Listed below are 14 crystals of space group P3m1. Their volume per atom, elastic constant C13 and shear modulus were calculated in UPET with PET-OMat-S. Mean atomic mass: from the formula, not from the calculations.

| crystal | volume per atom (Å³) | C13 (GPa) | mean atomic mass (u) | shear modulus (GPa) |
|---|---|---|---|---|
| Ge2SnPb | 31.724 | 21.83 | 118 | 22.6 |
| MnCdTe2 | 34.109 | 23.29 | 106 | 12.0 |
| ZnBeTeSe | 23.178 | 25.35 | 70 | 31.5 |
| CdGeAsN | 20.184 | 28.37 | 68 | 29.8 |
| Ga2InBiAs2 | 28.728 | 31.11 | 102 | 17.4 |
| Mg4Se3S | 25.937 | 33.76 | 46 | 15.8 |
| Ga2InAsN2 | 16.829 | 54.07 | 60 | 39.8 |
| ScGa2N3 | 12.747 | 77.82 | 38 | 68.7 |
| Al2Ga3BN6 | 10.269 | 78.35 | 30 | 128.0 |
| Hf4PtSnC4 | 17.696 | 106.26 | 108 | 29.3 |
| NiIrRu | 13.241 | 137.37 | 117 | 143.7 |
| CoNi2Mo2Si4 | 14.083 | 142.14 | 53 | 52.6 |
| NbVN | 12.333 | 156.09 | 53 | 88.0 |
| ZrHf3Nb2N6 | 11.542 | 194.30 | 75 | 124.8 |

Mostly, a crystal with a larger volume per atom has a lower elastic constant C13. For CoNi2Mo2Si4 the volume per atom is larger than for Al2Ga3BN6 (14.083 Å³, 10.269 Å³), but the elastic constant C13 is higher (142.14 GPa, 78.35 GPa). Elastic constant C13 is highest for ZrHf3Nb2N6 (194.30 GPa) and lowest for Ge2SnPb (21.83 GPa). For the 3 crystals that contain arsenic, the mean elastic constant C13 is 37.85 GPa, compared with 90.60 GPa for the rest.